### Minimum optical phonon frequency, bulk modulus and shear modulus for crystals that contain arsenic, as calculated

Calculations with MACE-MPA-0+D3(BJ) in MACE give the minimum optical phonon frequency, bulk modulus and shear modulus for the 15 crystals that contain arsenic in the table below.

```json
[
  {"crystal": "BaSrAs4O12 (P2/m)", "min. optical phonon at Γ (cm⁻¹)": 65.6, "bulk modulus (GPa)": 111.7, "shear modulus (GPa)": 54.8},
  {"crystal": "Al5Ga2As7 (C2)", "min. optical phonon at Γ (cm⁻¹)": 81.7, "bulk modulus (GPa)": 85.2, "shear modulus (GPa)": 35.6},
  {"crystal": "Al3In2As3P2 (R3m)", "min. optical phonon at Γ (cm⁻¹)": 40.3, "bulk modulus (GPa)": 77.2, "shear modulus (GPa)": 30.1},
  {"crystal": "Ba6Na2BiAsO12 (R-3)", "min. optical phonon at Γ (cm⁻¹)": 78.5, "bulk modulus (GPa)": 76.9, "shear modulus (GPa)": 40.5},
  {"crystal": "Ga5SbAs2P2 (R3m)", "min. optical phonon at Γ (cm⁻¹)": 39.1, "bulk modulus (GPa)": 72.3, "shear modulus (GPa)": 34.7},
  {"crystal": "BeSnAs2 (R3m)", "min. optical phonon at Γ (cm⁻¹)": 66.2, "bulk modulus (GPa)": 70.5, "shear modulus (GPa)": 30.6},
  {"crystal": "Al3Ga2Sb2As3 (Cm)", "min. optical phonon at Γ (cm⁻¹)": 53.2, "bulk modulus (GPa)": 67.9, "shear modulus (GPa)": 29.6},
  {"crystal": "Al2In3As5 (Cm)", "min. optical phonon at Γ (cm⁻¹)": 49.3, "bulk modulus (GPa)": 66.3, "shear modulus (GPa)": 24.7},
  {"crystal": "In6SbAsP4 (Cm)", "min. optical phonon at Γ (cm⁻¹)": 46.1, "bulk modulus (GPa)": 64.7, "shear modulus (GPa)": 24.5},
  {"crystal": "Ga3In2As5 (Cm)", "min. optical phonon at Γ (cm⁻¹)": 49.3, "bulk modulus (GPa)": 62.2, "shear modulus (GPa)": 25.8},
  {"crystal": "In8As7P (I-42m)", "min. optical phonon at Γ (cm⁻¹)": 49.5, "bulk modulus (GPa)": 60.1, "shear modulus (GPa)": 21.4},
  {"crystal": "In4SbAsP2 (P-42m)", "min. optical phonon at Γ (cm⁻¹)": 49.2, "bulk modulus (GPa)": 59.8, "shear modulus (GPa)": 21.7},
  {"crystal": "In5Sb2AsP2 (R3m)", "min. optical phonon at Γ (cm⁻¹)": 23.4, "bulk modulus (GPa)": 53.3, "shear modulus (GPa)": 18.2},
  {"crystal": "Sb3AsTe4Se2 (R3m)", "min. optical phonon at Γ (cm⁻¹)": 25.7, "bulk modulus (GPa)": 40.4, "shear modulus (GPa)": 19.1},
  {"crystal": "As2Te2Se (R-3m)", "min. optical phonon at Γ (cm⁻¹)": 60.6, "bulk modulus (GPa)": 30.1, "shear modulus (GPa)": 14.0}
]
```

The shear modulus ranges from 14.0 GPa for As2Te2Se up to 54.8 GPa for BaSrAs4O12. There is a tendency for the shear modulus and the bulk modulus to rise together: crystals with a higher shear modulus usually have a higher bulk modulus. Ga5SbAs2P2 and Al3In2As3P2 go against this. Although Ga5SbAs2P2 has the higher shear modulus of the two (34.7 GPa and 30.1 GPa), its bulk modulus of 72.3 GPa is lower than the 77.2 GPa of Al3In2As3P2.